## Band gaps in crystals that contain selenium

This table gives calculated band gaps of 8 crystals that contain selenium. The calculations were done with PBE+D3 in CP2K 2026.2. The calculations start from structures that had already been relaxed with PBE+D3(BJ). The mean atomic mass is not a calculated result. It follows from the chemical formula.

```
crystal,structure,band gap (eV),mean atomic mass (u)
GaSbTeSe2,R3m,0.00,95
Bi2Sb4Te3Se6,C2/m,0.22,117
Sn3Se5S,P3m1,0.42,87
In4Se3S,P3m1,0.43,91
Sn4Se5S3,Cm,0.59,80
GaIn2Se2S,Cm,0.59,82
SnSeS,Cm,0.67,77
Al3Ga5Se8,P3m1,1.00,66
```

In general, the band gap decreases as the mean atomic mass increases, though not in every case. Bi2Sb4Te3Se6 and GaSbTeSe2 go against this. Bi2Sb4Te3Se6 has the higher mean atomic mass (117 u against 95 u), yet its band gap, 0.22 eV, is larger than that of GaSbTeSe2, 0.00 eV.